### Calculated outward shift of the neighbours and defect formation energy of silicon vacancies

For 9 silicon vacancies we compute the outward shift of the neighbours and defect formation energy with PET-OMat-S in UPET. The table gives the values.

```
crystal,crystal structure,defect,mean outward shift of neighbours (Å),defect formation energy (eV)
Si2Ge,P3m1,"Si vacancy (site 3 of 8), cell of 47 atoms",-0.14,3.19
Pt8Si3Ge,P2/m,"Si vacancy (site 1 of 2), cell of 23 atoms",-0.04,2.53
CoNi2Si6,Immm,"Si vacancy (next to 2 Co and 2 Ni), cell of 35 atoms",-0.03,1.71
Mo3Si,Pm-3n,"Si vacancy, cell of 31 atoms",-0.03,3.52
HfTaSi2,R-3m,"Si vacancy, cell of 27 atoms",-0.01,1.87
SrSi2,Pnma,"Si vacancy (site 2 of 3), cell of 23 atoms",0.05,1.12
Ba3SrSi8,R32,"Si vacancy (site 1 of 2), cell of 23 atoms",0.08,0.46
HfSiO4,I4_1/amd,"Si vacancy, cell of 35 atoms",0.09,14.59
Si7C,P-43m,"Si vacancy (next to 1 C), cell of 31 atoms",0.40,2.17
```

The Si vacancy in Si7C has the largest outward shift of the neighbours in the table (0.40 Å), and the Si vacancy in Si2Ge has the smallest outward shift of the neighbours (−0.14 Å). In this table the outward shift of the neighbours and the defect formation energy show no clear relation. The defects are neutral, and their energies refer to atoms exchanged with the pure elements.